We consider 9 films with (10-10) faces. Their work function and density of states near the Fermi level were calculated with Quantum ESPRESSO at the PBE level and are listed below. Structural relaxation was carried out beforehand, with PBEsol.

```
crystal          crystal structure                    film  work function (eV)  DOS within 0.2 eV of the Fermi level (states/eV per atom)
Ti2Ga(10-10)                     –  8 Å, Ga at the surface                3.87                                                       1.59
Ti4GaTl(10-10)                   –  8 Å, Tl at the surface                4.07                                                       1.32
Tc(10-10)                      hcp                   7.1 Å                4.53                                                       1.11
IrSn(10-10)              NiAs type                   3.5 Å                4.54                                                       1.05
ZnNiTe2(10-10)               P-3m1                   7.3 Å                4.68                                                       0.48
AgAu2Sn(10-10)                   –  8 Å, Ag at the surface                4.41                                                       0.41
TaMoN2(10-10)                P-3m1                   9.9 Å                4.23                                                       0.40
AlIr2Si2(10-10)              P-3m1                  10.7 Å                4.87                                                       0.38
YSc2N3(10-10)                P-3m1                  11.3 Å                3.62                                                       0.32
```

The density of states near the Fermi level ranges from 0.32 states/eV per atom for YSc2N3(10-10) to 1.59 states/eV per atom for Ti2Ga(10-10). Sorting the crystals by density of states near the Fermi level gives no recognizable order in the work function.